## Crystals that contain gallium: density, formation energy and band gap

The following values of the density, formation energy and band gap refer to 9 crystals that contain gallium and were obtained from PBE calculations performed with ABINIT. No calculation enters the mean atomic mass, which is determined by the formula of each crystal. It should be kept in mind that calculations of this type say nothing about whether all of these crystals can be made. Some exist only on paper.

| crystal | structure | density (g/cm³) | mean atomic mass (u) | formation energy (eV/atom) | band gap (eV) |
|---|---|---|---|---|---|
| AlGaInSb3 | P3m1 | 4.95 | 96 | −0.133 | 0.000 |
| GaPb3 | Fm-3m | 9.73 | 173 | 0.085 | 0.000 |
| AlGaPN | P-6m2 | 3.73 | 35 | −0.043 | 0.000 |
| GaB5P6 | Cm | 3.27 | 26 | −0.279 | 0.151 |
| GaCuS2 | R3m | 4.59 | 49 | −0.413 | 0.170 |
| AlGaInB3P3N3 | P3 | 4.18 | 32 | −0.434 | 0.504 |
| Li3AlGa2O6 | P31m | 3.60 | 24 | −2.032 | 1.084 |
| AlGaIn2O6 | P-6m2 | 6.04 | 42 | −1.933 | 1.623 |
| YAlGa4N6 | Cm | 5.30 | 40 | −0.754 | 2.018 |

Among the crystals listed, GaPb3 has the highest density, at 9.73 g/cm³, and GaB5P6 the lowest, at 3.27 g/cm³. In general, a higher mean atomic mass goes together with a higher density in this set, although the relation is not strict. An exception is AlGaInSb3 compared with AlGaIn2O6: its mean atomic mass is higher, 96 u against 42 u, yet its density, 4.95 g/cm³, is lower than the 6.04 g/cm³ of AlGaIn2O6. Although its atoms are heavier, AlGaInSb3 is the less dense of the two, because they take up more room: a volume per atom of 32.229 Å³ against 11.603 Å³ for AlGaIn2O6. For the subset of 3 crystals that contain phosphorus, the average density amounts to 3.73 g/cm³, whereas the other crystals give an average of 5.70 g/cm³.